# Films with (110) faces that contain nickel: surface energy, maximum atomic spin moment and work function

For 6 films with (110) faces that contain nickel, we compute the surface energy, maximum atomic spin moment and work function with PBEsol, using the unnamed plane-wave code, and collect the results in the table below.

```
crystal,crystal structure,film,surface energy (J/m²),max. spin moment of an atom (μB),work function (eV)
Fe5Co2Ni3(110),P2/m,8.5 Å,2.9,2.9,4.55
Ni(110),fcc,9.8 Å,2.7,0.8,4.60
CoNiCu(110),I4mm,3.5 Å,2.4,1.8,4.90
MnFeNiPt(110),P4mm,7.6 Å,2.3,3.9,4.75
MnCoNiPt(110),Pmm2,8.5 Å,2.1,3.6,5.03
MnNi2Sn(110),Heusler,8.4 Å,1.5,3.7,4.52
```

- The largest maximum atomic spin moment we find is that of MnFeNiPt(110), 3.9 μB, and the smallest maximum atomic spin moment is that of Ni(110), 0.8 μB.
- The maximum atomic spin moment and the surface energy mostly move in opposite directions: a larger maximum atomic spin moment usually comes with a lower surface energy.
- Fe5Co2Ni3(110) does not follow this trend. Its maximum atomic spin moment is larger than that of Ni(110) (2.9 μB against 0.8 μB), but its surface energy is higher (2.9 J/m² against 2.7 J/m²).
- The mean maximum atomic spin moment is 3.7 μB for the 3 crystals that contain manganese, compared with 1.8 μB for the rest of the table.